Calculated band gaps of crystals that contain nitrogen

We calculated the band gaps of 14 crystals that contain nitrogen with rev-vdW-DF2 in CP2K and give the results in the table. Structural relaxation was done first, with PBE, and the calculations here were run on the resulting structures. The mean atomic mass is not a calculated result. It follows directly from the formula.

```
crystal     structure  mean atomic mass (u)  band gap (eV)
Li5NCl2          P2/m                    15          2.022
Si5GeN8          R-3m                    23          2.376
Sc3Al4GaN8       R-3m                    27          1.324
Sc2GaBN4         Aem2                    28          1.474
ZrTiVN3         P-3m1                    39          0.000
Sc2InN3          Immm                    41          1.124
Ti2BrN           Pmm2                    47          0.000
Y2ScInN4           Cm                    49          0.977
ZnSnN2         Pca2_1                    53          0.000
MgGe2PbN4          Cm                    54          1.177
Y2InN3           C2/c                    56          1.141
TiW5N6          P-31m                    88          0.000
ZrW5N6          P-31m                    91          0.000
WN           wurtzite                    99          0.000
```

The band gap and the mean atomic mass tend to run against each other. A larger band gap usually comes with a lower mean atomic mass. Compare Y2InN3 and ZrTiVN3: the band gap is 1.141 eV for Y2InN3 and 0.000 eV for ZrTiVN3, while the mean atomic mass is 56 u and 39 u. So here the larger band gap goes with the higher mean atomic mass. The 3 crystals that contain titanium have a mean band gap of 0.000 eV, the others one of 1.056 eV.